Crystals of three elements: calculated effective electron mass, band gap, mean nearest-neighbour distance and density

The table below gives the effective electron mass, band gap, mean nearest-neighbour distance and density for 11 crystals of three elements, all of them calculated with RPBE in VASP.

```json
[
  {"crystal": "B2PN", "structure": "P-4m2", "electron mass (mₑ)": 0.308, "band gap (eV)": 0.52, "mean nearest-neighbour distance (Å)": 1.75, "density (g/cm³)": 3.10},
  {"crystal": "Si2PbN4", "structure": "I-42d", "electron mass (mₑ)": 0.247, "band gap (eV)": 0.63, "mean nearest-neighbour distance (Å)": 1.82, "density (g/cm³)": 6.14},
  {"crystal": "MgGeN2", "structure": "P2_1/c", "electron mass (mₑ)": 0.236, "band gap (eV)": 2.14, "mean nearest-neighbour distance (Å)": 1.95, "density (g/cm³)": 3.94},
  {"crystal": "SrHfO3", "structure": "P4/mbm", "electron mass (mₑ)": 0.521, "band gap (eV)": 3.73, "mean nearest-neighbour distance (Å)": 2.22, "density (g/cm³)": 7.30},
  {"crystal": "Sc3In2N5", "structure": "I4/mmm", "electron mass (mₑ)": 0.288, "band gap (eV)": 0.47, "mean nearest-neighbour distance (Å)": 2.27, "density (g/cm³)": 5.80},
  {"crystal": "Si22GeSn", "structure": "P1", "electron mass (mₑ)": 0.287, "band gap (eV)": 0.58, "mean nearest-neighbour distance (Å)": 2.39, "density (g/cm³)": 2.61},
  {"crystal": "Al4AsP3", "structure": "P-43m", "electron mass (mₑ)": 0.307, "band gap (eV)": 1.42, "mean nearest-neighbour distance (Å)": 2.42, "density (g/cm³)": 2.61},
  {"crystal": "Zn2TeSe", "structure": "P3m1", "electron mass (mₑ)": 0.083, "band gap (eV)": 0.49, "mean nearest-neighbour distance (Å)": 2.57, "density (g/cm³)": 5.06},
  {"crystal": "NaYS2", "structure": "R-3m", "electron mass (mₑ)": 0.618, "band gap (eV)": 2.47, "mean nearest-neighbour distance (Å)": 2.83, "density (g/cm³)": 3.06},
  {"crystal": "KYS2", "structure": "R-3m", "electron mass (mₑ)": 0.647, "band gap (eV)": 2.53, "mean nearest-neighbour distance (Å)": 2.92, "density (g/cm³)": 2.92},
  {"crystal": "RbYS2", "structure": "R-3m", "electron mass (mₑ)": 0.629, "band gap (eV)": 2.52, "mean nearest-neighbour distance (Å)": 2.96, "density (g/cm³)": 3.43}
]
```

- Crystals with a larger band gap tend to have a larger effective electron mass as well, although the trend is not strict.
- An exception is MgGeN2: its band gap of 2.14 eV is larger than that of B2PN (0.52 eV), but its effective electron mass is smaller, 0.236 mₑ compared with 0.308 mₑ.
- The effective electron mass ranges from 0.083 mₑ for Zn2TeSe to 0.647 mₑ for KYS2.
- Of the crystals in the table, 3 contain yttrium. Their effective electron mass averages 0.631 mₑ, against 0.285 mₑ for all others.
- The effective electron mass does not vary monotonically along the series NaYS2 0.618 mₑ, KYS2 0.647 mₑ, RbYS2 0.629 mₑ, in which a single element moves down its group.

As is typical for RPBE, the calculated volumes are likely to be slightly too large and the densities slightly too small.